## Computed maximum atomic spin moment and density of states near the Fermi level of selected point defects in crystals that contain vanadium

Below are the maximum atomic spin moment and density of states near the Fermi level of 8 point defects in crystals that contain vanadium. All values were calculated with LDA in SIESTA 5.4.2. Before these calculations, the structures were relaxed with a different method, PBE+D3(BJ).

\begin{tabular}{lrrrr}
\hline
crystal & crystal structure & defect & max. spin moment of an atom (μB) & DOS within 0.4 eV of the Fermi level (states/eV per atom) \\
\hline
VMoSe2S2 & P3m1 & Se vacancy (next to 3 V), cell of 23 atoms & 0.002 & 0.275 \\
VMoS4 & P-6m2 & Br-doped, cell of 24 atoms & 0.001 & 0.309 \\
VWS4 & P-6m2 & In-doped, cell of 24 atoms & 0.282 & 0.418 \\
VWTe2S2 & P-6m2 & 25\% Sb & 0.354 & 0.452 \\
NbVS4 & P-6m2 & S vacancy (next to 3 V), cell of 23 atoms & 0.000 & 0.607 \\
ZrVS4 & P-6m2 & Cl-doped, +1\% biaxial strain in the (0001) plane, cell of 24 atoms & 0.550 & 0.610 \\
VMoTeS3 & P3m1 & In-doped, cell of 24 atoms & 0.001 & 0.623 \\
VSe2 & CdI2 type & Cu interstitial, cell of 25 atoms & 0.018 & 0.703 \\
\hline
\end{tabular}

No clear connection between the maximum atomic spin moment and the density of states near the Fermi level can be seen in this table. Taking the 3 crystals that contain molybdenum separately, their mean density of states near the Fermi level is 0.402 states/eV per atom, compared with 0.558 states/eV per atom for the remaining crystals.